**Calculated maximum zone-centre phonon frequency without LO shift, minimum optical phonon frequency and density for crystals of three elements**

Calculations with MACE-MPA-0+D3(BJ) in MACE 0.3.16 provide the maximum zone-centre phonon frequency without LO shift, minimum optical phonon frequency and density of 8 crystals of three elements, which are given in the table below. The mean atomic mass is included for reference. It is derived from the formula, not from the calculations.

```
crystal	max. phonon at Γ, no LO shift (cm⁻¹)	mean atomic mass (u)	min. optical phonon at Γ (cm⁻¹)	density (g/cm³)
BaIBr (half-Heusler)	89.27	114.71	82.8	4.503
Cs5SeCl3 (P-62m)	183.13	94.43	-28.8	2.843
HfSn2Se6 (C2/m)	205.54	98.86	37.2	6.478
LuYO3 (P3m1)	504.11	62.37	116.0	7.964
SrTiO3 (cubic perovskite)	520.45	36.70	-72.8	5.068
Na3InF6 (Fm-3m)	534.32	29.78	-133.3	3.182
SiCO4 (Imm2)	1239.58	17.35	-176.0	2.278
CdH2O2 (P-3m1)	3712.40	29.28	225.4	4.812
```

On the whole, the crystals with the higher mean atomic mass are those with the lower maximum zone-centre phonon frequency without LO shift. HfSn2Se6 and Cs5SeCl3 form an exception: with mean atomic mass values of 98.86 u and 94.43 u, the maximum zone-centre phonon frequency without LO shift of HfSn2Se6 (205.54 cm⁻¹) is higher than that of Cs5SeCl3 (183.13 cm⁻¹). Na3InF6 and CdH2O2 have nearly the same mean atomic mass (29.78 u and 29.28 u) but clearly different maximum zone-centre phonon frequencies without LO shift: 534.32 cm⁻¹ and 3712.40 cm⁻¹. A negative number in this phonon table stands for an imaginary frequency. It indicates that the crystal is not stable in the structure considered.